The following table reports calculated values of the longitudinal speed of sound, Poisson's ratio and Debye temperature for 16 crystals that contain copper, obtained at the PET-OMAD-S level in UPET.

\begin{tabular}{lrrr}
\hline
crystal & longitudinal speed of sound (km/s) & Poisson's ratio & elastic Debye temperature (K) \\
\hline
Al4CuRu (P4/mmm) & 5.78 & 0.3348 & 381 \\
CuRh3 (Cu3Au type) & 5.70 & 0.3174 & 417 \\
CuRu (R-3m) & 5.54 & 0.3388 & 393 \\
Ga2CuPS2 (I-4m2) & 5.46 & 0.3044 & 362 \\
TiCu6Mo (Pmm2) & 5.35 & 0.3208 & 395 \\
Ga4Cu2P2SeS3 (C2) & 5.25 & 0.3026 & 346 \\
Al2GaCu3S6 (C2/m) & 5.25 & 0.3810 & 293 \\
Sc3CuAu2Si3 (Amm2) & 5.24 & 0.2621 & 388 \\
Ga2CuPSeS (C222\_1) & 5.06 & 0.3027 & 331 \\
GaCuSeS (P-4) & 4.76 & 0.3162 & 304 \\
Cu6AuPt (Fm-3m) & 4.40 & 0.3505 & 304 \\
Cu2SnS3 (Cm) & 4.39 & 0.3905 & 232 \\
InCuPd2 (P-6m2) & 4.07 & 0.3900 & 233 \\
InCuAgPd (P3m1) & 3.94 & 0.3767 & 233 \\
HfCu (CsCl type) & 3.70 & 0.3843 & 213 \\
CdCuAgGeTe4 (I-4) & 3.40 & 0.3468 & 178 \\
\hline
\end{tabular}

- In most of these crystals a higher Poisson's ratio is matched by a lower Debye temperature, although this holds as a tendency rather than a rule.
- One pair that goes against it is CuRu and Ga2CuPSeS. Although CuRu has the higher Poisson's ratio, 0.3388 compared with 0.3027, its Debye temperature of 393 K is higher than the 331 K of Ga2CuPSeS.
- For the 3 crystals that contain phosphorus, the mean Poisson's ratio comes to 0.3032, and for the remaining crystals to 0.3469.